We calculated substitution energy, change in volume per atom and distance to the site's neighbours for 6 carbon-doped crystals that contain oxygen with SevenNet-l3i5. SevenNet 0.13.0 was used for all runs. The results are listed below.

| crystal | crystal structure | defect | substitution energy (eV) | change in volume (%) | mean distance to neighbours (Å) |
|---|---|---|---|---|---|
| NbO | Pm-3m | C-doped, cell of 24 atoms | 4.2 | 0.803 | 2.1118 |
| MgCu2O3 | Pmmn | C-doped, cell of 48 atoms | 4.8 | −0.362 | 1.9636 |
| CsOs2O6 | Fd-3m | C-doped, cell of 36 atoms | 3.6 | 0.450 | 1.8700 |
| Zr4Pd2O | Fd-3m | C-doped, cell of 28 atoms | 3.9 | 0.511 | 2.3275 |
| RuO2 | P4_2/mnm | C-doped, cell of 24 atoms | 3.5 | 0.955 | 1.9587 |
| SrTiO3 | I4/mcm | C-doped, cell of 40 atoms | 7.6 | 1.205 | 1.9700 |

For these crystals, the distance to the site's neighbours and the change in volume per atom appear unrelated.

The defects are neutral. Their energies are for atoms exchanged with the pure elements.